### Crystals of space group P-3m1 and their calculated minimum direct gaps

This table holds calculated values of the minimum direct gaps for 6 crystals of space group P-3m1, obtained with r2SCAN in the unnamed plane-wave code. The crystal structures come from an earlier relaxation with PBE+D3(BJ). The mean atomic mass is given by the formula and is not a calculated result.

| crystal | mean atomic mass (u) | minimum direct gap (eV) |
|---|---|---|
| W2Se3S | 106 | 1.061 |
| In2SeS | 85 | 0.979 |
| Mo2Se3S | 77 | 0.931 |
| HfSnS4 | 71 | 1.961 |
| ZrSnS4 | 56 | 1.838 |
| TiSnS4 | 49 | 0.740 |

We find no clear connection between the minimum direct gap and the mean atomic mass of these crystals.